Calculations with LDA in GPAW gave density of states near the Fermi level and Fermi velocity for 12 crystals that contain gold. The table collects the results. The structures used here come from an earlier relaxation with r2SCAN. The mean atomic mass is taken from the formula, not from the calculations.

```
crystal,structure,DOS within 0.2 eV of the Fermi level (states/eV per atom),mean Fermi velocity (×10⁵ m/s),mean atomic mass (u)
AgAuO2,R-3m,0.46,3.1,84.2
TlAuSe2,I-4m2,0.76,4.0,139.8
InAuSb2,P3m1,0.55,6.3,138.8
InAu2Pd,P3m1,0.38,7.4,153.8
AuPd2Sn,Heusler,0.42,8.8,132.1
CuAgAuSn,P3m1,0.40,9.0,121.8
ZnAu3,Cmmm,0.29,9.7,164.1
Au3Pb,Fm-3m,0.27,10.0,199.5
AuSn,NiAs type,0.32,11.4,157.8
Au3Si,Fm-3m,0.18,11.7,154.7
InCuAu2,P4/mmm,0.29,11.8,143.1
AgAu3,Cmmm,0.29,12.2,174.7
```

In most pairs of crystals, the one with the higher Fermi velocity has the lower density of states near the Fermi level. The tendency fails for AuSn and ZnAu3. The Fermi velocity is 11.4 ×10⁵ m/s for AuSn and 9.7 ×10⁵ m/s for ZnAu3. The density of states near the Fermi level is 0.32 states/eV per atom for AuSn and 0.29 states/eV per atom for ZnAu3, so that of AuSn is higher.